This table holds calculated degree of spin polarisation near the Fermi level and density of states near the Fermi level for 8 crystals of space group P-3m1. The calculations used r2SCAN and were run in VASP. For the structures, I used the result of a relaxation with PBE done before these runs.

| crystal | degree of spin polarisation (%) | DOS within 0.2 eV of the Fermi level (states/eV per atom) |
|---|---|---|
| LaTiAl2O6 | 100.00 | 0.351 |
| MnCoTe2 | 90.33 | 0.259 |
| VMnBi2 | 71.99 | 0.563 |
| VMnSb2 | 39.22 | 0.636 |
| CrAuTe2 | 35.05 | 0.342 |
| VMnAs2 | 27.83 | 0.550 |
| MnNiAs2 | 19.37 | 0.541 |
| TiMnP2 | 6.71 | 0.519 |

The highest degree of spin polarisation near the Fermi level in the table belongs to LaTiAl2O6 (100.00 %), the lowest to TiMnP2 (6.71 %). There is no clear trend linking the density of states near the Fermi level to the degree of spin polarisation near the Fermi level in these results. Along VMnAs2 27.83 %, VMnSb2 39.22 %, VMnBi2 71.99 %, where one element moves down its group, the degree of spin polarisation near the Fermi level rises step by step.